Here are maximum atomic spin moment, formation energy, band gap and density for 6 crystals that contain oxygen. Every value was calculated with PBEsol, using Quantum ESPRESSO 7.5.

```
crystal             max. spin moment of an atom (μB)  formation energy (eV/atom)  band gap (eV)  density (g/cm³)
FeCoO2 (P3m1)                                   3.48                     -0.7299           0.00             6.52
Fe3Co2O5 (R-3m)                                 3.49                     -0.7686           0.00             6.46
BaFeSn2O6 (P4/mmm)                              3.64                     -1.4821           0.00             6.58
CaRuO3 (I4/mcm)                                 0.18                     -1.8749           0.00             5.57
TiCrO3 (R3c)                                    1.90                     -2.5247           0.00             5.06
NaTi2O4 (Pnma)                                  0.32                     -2.8537           0.00             4.18
```

The highest formation energy in the table belongs to FeCoO2 at -0.7299 eV/atom, and the lowest to NaTi2O4 at -2.8537 eV/atom. In general, a higher density comes with a higher formation energy in this table. Against the tendency, BaFeSn2O6 and FeCoO2 stand the other way round in formation energy: BaFeSn2O6 has the higher density (6.58 g/cm³ vs. 6.52 g/cm³), but a formation energy of -1.4821 eV/atom, which is lower than -0.7299 eV/atom. Mean formation energy: -0.9935 eV/atom for the 3 crystals that contain iron, -2.4178 eV/atom for all the others.